## Exercise: refractive index and static permittivity for a set of crystals of space group P3m1 that contain carbon

For this exercise, the refractive index and static permittivity of 6 crystals of space group P3m1 that contain carbon were calculated with PBE, using Quantum ESPRESSO, and collected in the table below.

```
crystal	long-wavelength refractive index	static relative permittivity
SiC2	2.658	9.19
SiC	2.656	10.50
Si7SnC8	2.732	11.01
Si5SnC6	2.749	11.10
HfSiC2	3.390	17.58
TiSiC2	3.545	19.54
```

When the crystals were compared by static permittivity and by refractive index, a higher static permittivity was mostly matched by a higher refractive index. Comparing SiC with SiC2 gave a counterexample. The static permittivity of SiC, 10.50, was higher than that of SiC2, 9.19, whereas its refractive index, 2.656, was lower than the 2.658 found for SiC2. At one end of the range stood TiSiC2, with a refractive index of 3.545, the highest refractive index in the table. At the other end stood SiC, with 2.656.